## Comparison of band gap, ionisation energy and electron affinity across films that contain oxygen

The values of band gap, ionisation energy and electron affinity shown here for 11 films that contain oxygen come from rSCAN calculations carried out in GPAW. The geometries used here come from an earlier relaxation with PBEsol.

| crystal | crystal structure | film | band gap (eV) | ionisation energy (eV) | electron affinity (eV) |
|---|---|---|---|---|---|
| TiO2(100) | P4_2/mnm | 11.5 Å | 2.47 | 8.082 | 5.6 |
| GaInO3(0001) | R-3 | 18.8 Å | 2.32 | 6.562 | 4.2 |
| AlGaO3(100) | C2/m | 11.7 Å | 3.87 | 7.247 | 3.4 |
| ZnO(001) | rock salt | 10.7 Å | 1.36 | 5.330 | 4.0 |
| HfO2(100) | P4_2/nmc | 10.7 Å | 4.28 | 6.040 | 1.8 |
| Ga2O3(0001) | R-3c | 4.5 Å | 3.01 | 6.561 | 3.6 |
| Al2O3(100) | C2/m | 11.5 Å | 5.14 | 7.344 | 2.2 |
| LiAlO2(001) | P4_12_12 | 9.4 Å | 4.49 | 6.685 | 2.2 |
| Sc2GaInO6(10-10) | P-3m1 | 5.8 Å | 1.82 | 6.212 | 4.4 |
| Lu2O3(0001) | P-3m1 | 5.7 Å | 3.98 | 6.788 | 2.8 |
| GaInCu2O4(10-10) | P-3m1 | 5.4 Å | 0.75 | 5.229 | 4.5 |

The electron affinity ranges from 1.8 eV for HfO2(100) up to 5.6 eV for TiO2(100). A larger electron affinity tends to go with a smaller band gap, although not in every case. This does not hold for TiO2(100) and ZnO(001). The electron affinity of TiO2(100) is larger (5.6 eV against 4.0 eV), but its band gap of 2.47 eV is larger than the 1.36 eV of ZnO(001). Of the crystals in the table, 3 contain aluminium. Their mean electron affinity is 2.6 eV, while that of the others is 3.9 eV.